Below are the mean nearest-neighbour distance and band gap of 17 crystals of space group I-42d. They were calculated, not measured. The method was r2SCAN, and the program was VASP 6.6.1.

| crystal | mean nearest-neighbour distance (Å) | band gap (eV) |
|---|---|---|
| AgInTe2 | 2.80 | 0.531 |
| Hg2TeSe | 2.73 | 0.000 |
| TlAgSe2 | 2.65 | 0.000 |
| CdSnAs2 | 2.63 | 0.000 |
| Cd2TeS | 2.63 | 1.174 |
| TlCuSe2 | 2.49 | 0.000 |
| CuInS2 | 2.36 | 0.386 |
| ZnBeSe2 | 2.30 | 3.156 |
| CuSiP2 | 2.26 | 0.000 |
| Al2CS | 2.06 | 2.067 |
| MgGeN2 | 1.92 | 3.163 |
| MgSiN2 | 1.83 | 4.042 |
| BeGeN2 | 1.80 | 3.788 |
| Ge2SiN4 | 1.77 | 3.127 |
| NaBO2 | 1.69 | 7.115 |
| CaGeH2O4 | 1.43 | 4.978 |
| MgCN2 | 1.43 | 4.643 |

- Compare ZnBeSe2 with CuSiP2. Their mean nearest-neighbour distances nearly match, 2.30 Å against 2.26 Å. Their band gaps, 3.156 eV and 0.000 eV, are clearly apart.
- Crystals with a larger mean nearest-neighbour distance mostly have a smaller band gap.
- Compare Cd2TeS with CuSiP2. Cd2TeS has the larger mean nearest-neighbour distance of the two, 2.63 Å against 2.26 Å. Its band gap is still larger, 1.174 eV against 0.000 eV. This pair is an exception.
- The 3 crystals that contain copper have a mean band gap of 0.129 eV. The others have a mean of 2.699 eV.